Crystals of space group P6_3/mmc that contain carbon and their formation energy, mean nearest-neighbour distance, density and band gap

For each of 8 crystals of space group P6_3/mmc that contain carbon, the formation energy, mean nearest-neighbour distance, density and band gap were calculated using PBEsol as implemented in the unnamed plane-wave code, and the results are collected in the following table.

```
crystal	formation energy (eV/atom)	mean nearest-neighbour distance (Å)	density (g/cm³)	band gap (eV)
NaLiCO3	-1.716	1.6638	2.089	3.1
Li2CO3	-1.811	1.6082	2.159	3.9
Na2CO3	-1.765	1.6842	2.394	3.2
ScAl3C3	-0.384	2.0589	3.340	0.0
ScIn3C3	0.525	2.2649	6.659	0.4
TiIn3C3	0.761	2.2513	6.774	0.0
YIn3C3	0.466	2.3043	6.963	0.4
ScTl3C3	1.029	2.3336	9.894	0.0
```

In most cases, a crystal whose band gap is larger has a formation energy that is lower. The trend does not hold for ScIn3C3 and ScAl3C3. The band gap is larger for ScIn3C3 (0.4 eV) than for ScAl3C3 (0.0 eV), but the formation energy of ScIn3C3, 0.525 eV/atom, is higher than the −0.384 eV/atom of ScAl3C3.